Each of the 7 crystals of space group P1 in the table was calculated with PBEsol in VASP, and the rows give the resulting mean nearest-neighbour distance, band gap and formation energy.

```json
[
  {"crystal": "K2Li8TaNbO10", "mean nearest-neighbour distance (Å)": 1.99, "band gap (eV)": 4.1, "formation energy (eV/atom)": -2.3328},
  {"crystal": "La3Y3TaNbO14", "mean nearest-neighbour distance (Å)": 2.10, "band gap (eV)": 3.2, "formation energy (eV/atom)": -3.4834},
  {"crystal": "Si3Sn", "mean nearest-neighbour distance (Å)": 2.42, "band gap (eV)": 0.0, "formation energy (eV/atom)": 0.1845},
  {"crystal": "Mg3ZnCd2Se6", "mean nearest-neighbour distance (Å)": 2.53, "band gap (eV)": 1.5, "formation energy (eV/atom)": -0.9000},
  {"crystal": "Hf3TiSe8", "mean nearest-neighbour distance (Å)": 2.58, "band gap (eV)": 0.3, "formation energy (eV/atom)": -1.1153},
  {"crystal": "HfSn3Se8", "mean nearest-neighbour distance (Å)": 2.68, "band gap (eV)": 0.0, "formation energy (eV/atom)": -0.4423},
  {"crystal": "CdHg4Te4Se", "mean nearest-neighbour distance (Å)": 2.74, "band gap (eV)": 0.0, "formation energy (eV/atom)": -0.2041}
]
```

Crystals with a larger band gap tend to have a lower formation energy. The tendency does not hold for K2Li8TaNbO10 compared with La3Y3TaNbO14. With 4.1 eV its band gap is larger than the 3.2 eV of La3Y3TaNbO14, while its formation energy of −2.3328 eV/atom is higher than −3.4834 eV/atom.